The table lists the density, formation energy and mean nearest-neighbour distance of 9 crystals that contain cadmium, calculated with PET-OMat-S in UPET.

| crystal | density (g/cm³) | formation energy (eV/atom) | mean nearest-neighbour distance (Å) |
|---|---|---|---|
| MgCd3S4 (Pm) | 4.01 | -0.8404 | 2.520 |
| Cs2CdPbBr5Cl (P4/mmm) | 4.40 | -1.4398 | 3.065 |
| CdS (zinc blende) | 4.59 | -0.6475 | 2.570 |
| Cd4SeS3 (Amm2) | 4.79 | -0.6363 | 2.585 |
| CdSnTe2 (R3m) | 4.89 | -0.2581 | 2.928 |
| Cd2Sn2As3P (C2) | 5.19 | -0.1178 | 2.610 |
| Cd3As2 (P4_2/nmc) | 5.93 | -0.0779 | 2.685 |
| Cd2Pb2Se3S (Pm) | 7.23 | -0.5145 | 2.876 |
| Li2Cd2Pd7Pt5 (I-42m) | 13.12 | -0.2811 | 2.742 |

As a tendency, the density is higher where the formation energy is higher. Compare CdSnTe2 and Cd2Pb2Se3S: CdSnTe2 has the higher formation energy (-0.2581 eV/atom, -0.5145 eV/atom), but the lower density (4.89 g/cm³, 7.23 g/cm³). Likewise, Cd2Sn2As3P has a higher formation energy than Li2Cd2Pd7Pt5, -0.1178 eV/atom compared with -0.2811 eV/atom, and still its density is lower, 5.19 g/cm³ compared with 13.12 g/cm³.